Crystals that contain barium: mean nearest-neighbour distance and formation energy

In ABINIT, with PBEsol, the mean nearest-neighbour distance and formation energy were calculated for 20 crystals that contain barium, and the table reports the results. From the formula alone follows the mean atomic mass, which is therefore not a calculated quantity.

| crystal | structure | mean atomic mass (u) | mean nearest-neighbour distance (Å) | formation energy (eV/atom) |
|---|---|---|---|---|
| BaSrTi2O6 | Pmm2 | 41.67 | 2.0609 | -3.241 |
| BaSO3 | P2_1/m | 43.48 | 1.7850 | -2.276 |
| BaTiO3 | R3m | 46.64 | 2.0559 | -3.220 |
| BaTiO3 | Amm2 | 46.64 | 2.0654 | -3.219 |
| BaSrTiO4 | I4mm | 48.12 | 2.1493 | -3.109 |
| Ba2YTaF12 | C222 | 48.28 | 2.1347 | -3.741 |
| Ba2AlSbO6 | Fm-3m | 51.94 | 2.1382 | -2.525 |
| BaSeO3 | P2_1/m | 52.86 | 1.9182 | -1.959 |
| BaCaW2O8 | I-4 | 56.09 | 1.9183 | -2.671 |
| BaSrZnWO6 | F-43m | 57.02 | 2.1166 | -2.529 |
| BaS3 | P-42_1m | 58.38 | 2.3592 | -1.151 |
| BaCu2O2 | I4_1/amd | 59.28 | 1.9769 | -1.346 |
| BaAlSi | P-6m2 | 64.13 | 2.8316 | -0.408 |
| Ba2SnPbO6 | P4/mmm | 69.66 | 2.2539 | -1.977 |
| BaSrHfPbO6 | Pmmm | 70.66 | 2.2374 | -2.558 |
| BaPbO3 | cubic perovskite | 78.51 | 2.3260 | -1.708 |
| BaHf2PbO6 | Pmm2 | 79.75 | 2.1762 | -3.025 |
| Ba4I2BrClF4 | I4mm | 82.87 | 2.8983 | -3.110 |
| Ba2ScNbSe6 | Fm-3m | 88.63 | 2.7503 | -1.446 |
| Ba2SrHg3 | P-3m1 | 160.67 | 3.4637 | -0.567 |

Where the mean atomic mass is higher, the mean nearest-neighbour distance is usually larger too. With a mean atomic mass of 59.28 u, BaCu2O2 exceeds BaSrTiO4 (48.12 u) in this respect, yet the mean nearest-neighbour distance of BaCu2O2, 1.9769 Å, is smaller than that of BaSrTiO4, 2.1493 Å. Among these crystals, Ba2SrHg3 has the largest mean nearest-neighbour distance, at 3.4637 Å, while BaSO3 has the smallest, at 1.7850 Å. Whether every one of these crystals can actually be made is not something these calculations can show. Some of them exist only on paper.